The table below lists the density and maximum atomic spin moment of 8 crystals of space group Pnma, as calculated with PBE in VASP.

\begin{tabular}{lrr}
\hline
crystal & density (g/cm³) & max. spin moment of an atom (μB) \\
\hline
CoMoB & 8.960 & 0.00 \\
CoAs & 8.245 & 0.26 \\
Fe3C & 7.871 & 1.96 \\
MnNiP & 7.039 & 2.34 \\
LaFeO3 & 6.800 & 2.90 \\
GdScO3 & 6.492 & 6.78 \\
VCoSi & 6.344 & 0.00 \\
ScNiP & 5.302 & 0.00 \\
\hline
\end{tabular}

The density and the maximum atomic spin moment appear to vary independently of each other in this set. The highest density in the table is found for CoMoB, at 8.960 g/cm³, and the lowest density for ScNiP, at 5.302 g/cm³.